### Birefringence and minimum optical phonon frequency of crystals of three elements

Here are 16 crystals of three elements. For each one the table gives the birefringence and minimum optical phonon frequency. These are calculated values, from PBE runs in VASP.

| crystal | birefringence, extraordinary less ordinary index | min. optical phonon at Γ (cm⁻¹) |
|---|---|---|
| ScPO4 (I4_1/amd) | 0.153 | 130 |
| HfTiO4 (P-42_1m) | 0.150 | -44 |
| Li8TiO6 (R-3) | 0.030 | 195 |
| AlPO4 (I-4) | 0.003 | 110 |
| Al4SbAs3 (P-43m) | 0.000 | 83 |
| TaCu3Te4 (P-43m) | 0.000 | 63 |
| Ca3CdF8 (Pm-3m) | 0.000 | 45 |
| Be4Se3S (P-43m) | 0.000 | 143 |
| Al3InP4 (P-43m) | 0.000 | 97 |
| MgHfO3 (cubic perovskite) | 0.000 | -249 |
| Si2GeN4 (I-42d) | 0.000 | 201 |
| Mg2SeS (R3m) | -0.005 | 45 |
| ScAlN2 (P3m1) | -0.008 | 202 |
| BaIF (P4/nmm) | -0.058 | 58 |
| ScGaN2 (R3m) | -0.081 | 126 |
| ZrTi3O8 (P-4m2) | -0.141 | -125 |

ScPO4 has the highest birefringence in the table, at 0.153. ZrTi3O8 has the lowest birefringence, at -0.141. Knowing the minimum optical phonon frequency of a crystal here does not help to guess its birefringence.

In this table, a negative frequency stands for an imaginary one. An imaginary frequency means the structure is not stable in this form.